Here you find 8 films that contain sulfur, each with its minimum direct gap, ionisation energy and electron affinity. These numbers come from PBE calculations run in GPAW 26.7.0.

| crystal | crystal structure | film | minimum direct gap (eV) | ionisation energy (eV) | electron affinity (eV) |
|---|---|---|---|---|---|
| TaTlS3(010) | Pnma | 5.3 Å | 1.3 | 6.24 | 4.92 |
| MgZn4S5(11-20) | – | 8 Å, S at the surface | 2.6 | 6.18 | 3.54 |
| SnS2(110) | Fd-3m | 7.9 Å | 0.9 | 5.79 | 4.88 |
| Cd2HgSeS2(11-20) | P3m1 | 6.4 Å | 1.3 | 5.72 | 4.40 |
| PtS(101) | P4_2/mmc | 9.2 Å | 0.6 | 5.45 | 5.13 |
| Pb4TeS3(100) | C2/m | 14.2 Å | 1.4 | 5.41 | 4.08 |
| SnS(110) | Pnma | 9.5 Å | 1.0 | 5.01 | 4.07 |
| BaS2(010) | C2/c | 9.6 Å | 1.7 | 4.38 | 2.68 |

The largest minimum direct gap in the table belongs to MgZn4S5(11-20), with 2.6 eV, and the smallest to PtS(101), with 0.6 eV. The electron affinity and the minimum direct gap tend to move in opposite directions: where the electron affinity is larger, the minimum direct gap is usually smaller. This does not hold for TaTlS3(010) and SnS(110). The electron affinity of TaTlS3(010) is larger (4.92 eV against 4.07 eV), but its minimum direct gap of 1.3 eV is larger than the 1.0 eV of SnS(110).